# Calculated values of substitution energy and change in volume per atom for a set of arsenic-doped crystals that contain carbon

The table below lists the substitution energy and change in volume per atom of 13 arsenic-doped crystals that contain carbon, all calculated with r2SCAN in VASP.

| crystal | crystal structure | defect | substitution energy (eV) | change in volume (%) |
|---|---|---|---|---|
| SiCO4 | I4_1md | As-doped, cell of 24 atoms | 7.762 | 4.53 |
| Ti2CN | I4_1/amd | As-doped, cell of 32 atoms | 5.357 | 4.84 |
| SiC3 | P3m1 | As-doped, cell of 36 atoms | 4.035 | 0.71 |
| HfSiC2 | P3m1 | As-doped, cell of 32 atoms | 3.106 | 3.99 |
| Si4Ge2SnC3 | P3m1 | As-doped, cell of 30 atoms | 1.311 | 5.07 |
| Si3C | P3m1 | As-doped, cell of 36 atoms | 0.893 | 0.65 |
| Sc4C3 | I-43d | As-doped, cell of 28 atoms | 0.052 | 4.75 |
| Si7Ge2C3 | Cm | As-doped, cell of 36 atoms | 0.005 | 0.20 |
| Si5Ge2SnC4 | R3 | As-doped, cell of 24 atoms | -0.188 | 0.00 |
| MoSiC2 | P6_3mc | As-doped, cell of 32 atoms | -0.419 | 3.59 |
| Si2GeC | P3m1 | As-doped, cell of 32 atoms | -0.428 | 5.55 |
| Si5C | I-4m2 | As-doped, cell of 30 atoms | -1.746 | 4.00 |
| MoSiC | I4mm | As-doped, cell of 27 atoms | -1.940 | 3.21 |

At the upper end of the change in volume per atom range is As-doped Si2GeC, with 5.55 %. At the lower end is As-doped Si5Ge2SnC4, with 0.00 %. Knowing the change in volume per atom of a crystal here tells you little about its substitution energy. As-doped HfSiC2 and As-doped Si5C have nearly the same change in volume per atom (3.99 % and 4.00 %), but their substitution energies clearly differ: 3.106 eV against -1.746 eV.

These are neutral defects, and the energies assume atoms are exchanged with the pure elements.